## Crystals of three elements: minimum direct gap, density and volume per atom

This section reports the minimum direct gap, density and volume per atom of 8 crystals of three elements. The values were computed at the AM05 level using VASP 6.6.1. The mean atomic mass is not a calculated result. It follows directly from the chemical formula.

```
crystal	structure	minimum direct gap (eV)	density (g/cm³)	volume per atom (Å³)	mean atomic mass (u)
SnSiO4	Pnc2	2.514	5.947	9.81	35.13
HfPbO3	cubic perovskite	2.448	10.425	13.82	86.74
AlCuS2	I-42d	1.822	3.534	18.17	38.66
Ba2SnO4	I4/mmm	3.130	6.645	16.33	65.34
ScAlN2	P3m1	3.242	3.380	12.28	24.99
KNbO3	cubic perovskite	2.168	4.707	12.70	36.00
HfCdO3	Pnma	2.488	9.138	12.32	67.78
BaMoS4	I4_1/a	1.124	3.585	27.91	60.25
```

The minimum direct gap ranges from 1.124 eV for BaMoS4 to 3.242 eV for ScAlN2. Where the volume per atom is larger, the minimum direct gap is mostly smaller. Ba2SnO4 and KNbO3 run against this tendency. Ba2SnO4 has the larger volume per atom (16.33 Å³ against 12.70 Å³), yet its minimum direct gap is larger (3.130 eV against 2.168 eV).